# Data set on crystals that contain aluminium: minimum direct gaps

The table below lists the minimum direct gaps of 18 crystals that contain aluminium, as calculated with HSE06@PBE in GPAW. The geometries were taken from an earlier relaxation with PBEsol. The mean atomic mass in the table is not a calculated result but follows from the chemical formula.

```
crystal     structure  minimum direct gap (eV)  mean atomic mass (u)
CaLiAlF6         P312                   10.268                  20.9
AlN          wurtzite                    5.539                  20.5
TaAlO4             Pc                    5.284                  45.3
Al2B3N5            C2                    5.189                  15.6
Al6WO12           R-3                    5.057                  28.3
BaZrAl2O6       I-42m                    4.791                  37.9
AlHS2            Pnma                    4.643                  23.0
MgAl2GeN4         I-4                    4.385                  25.9
Al3AsP2         I-4m2                    2.586                  36.3
AlGaS3           R-3c                    2.470                  38.6
GaAlP2          I-42d                    2.281                  39.7
AlGaAsP           R3m                    2.116                  50.7
Al6SbAs5         P31m                    2.049                  54.9
Al2In2As3P         Cm                    1.588                  67.4
Sr3AlN3        P6_3/m                    1.537                  47.4
Al2Ga4SbP5         Cm                    1.374                  50.8
Al2InP2N        I-4m2                    1.167                  40.8
AlIn2As3           Cm                    1.044                  80.2
```

An inverse relation between minimum direct gap and mean atomic mass is observed: a larger minimum direct gap mostly goes with a lower mean atomic mass. Compare TaAlO4 and MgAl2GeN4: the minimum direct gap is larger for TaAlO4 (5.284 eV against 4.385 eV), whereas the mean atomic mass of TaAlO4 is higher (45.3 u against 25.9 u). This does not follow the tendency. For Al6SbAs5 and Al2InP2N, the tendency is not followed either. Al6SbAs5 is found to have the larger minimum direct gap of the two (2.049 eV and 1.167 eV, respectively), whereas the mean atomic mass calculated for Al6SbAs5 (54.9 u) is higher than that calculated for Al2InP2N (40.8 u).